## Transverse speed of sound and Young's modulus of crystals that contain aluminium

The values of transverse speed of sound and Young's modulus below were calculated, not measured. They cover 16 crystals that contain aluminium and were obtained with MACE-MPA-0 in MACE. Some of these crystals exist only on paper. Calculations like these cannot show which of them can be made.

| crystal | transverse speed of sound (km/s) | Young's modulus (GPa) |
|---|---|---|
| HfTiAlCuO6 (R3) | 3.2 | 174 |
| Ba3Al3SiGe2 (R32) | 2.6 | 71 |
| AlGa5In2As8 (Cm) | 2.3 | 71 |
| ScAl2InO6 (Cm) | 3.5 | 152 |
| Cr2AlWN4 (P3m1) | 3.8 | 315 |
| AlGa3Sb3As (R3m) | 2.3 | 66 |
| AlGaIn2Se6 (R3) | 1.6 | 40 |
| Al2CuPt (P2_1) | 2.4 | 143 |
| Al6WO12 (R-3) | 4.6 | 271 |
| TiAl2Ni (Heusler) | 3.5 | 155 |
| Al4InAs2P3 (Imm2) | 3.3 | 98 |
| Al2In4PN5 (P3m1) | 2.9 | 123 |
| LaAl3Ag2 (P6/mmm) | 2.7 | 112 |
| AlNi2AgTe4 (I-42m) | 1.7 | 48 |
| AlNi3Bi (P-6m2) | 2.1 | 104 |
| NbAl6W (Cmmm) | 4.0 | 248 |

- The highest Young's modulus belongs to Cr2AlWN4. The lowest belongs to AlGaIn2Se6.
- Crystals with a higher transverse speed of sound mostly have a higher Young's modulus as well.
- Al4InAs2P3 and Al2CuPt go against the tendency. The transverse speed of sound is higher for Al4InAs2P3, at 3.3 km/s against 2.4 km/s. Its Young's modulus is still lower, at 98 GPa against 143 GPa.
- Averaged over the 3 crystals that contain tungsten, the Young's modulus is 278 GPa. The remaining crystals give 104 GPa.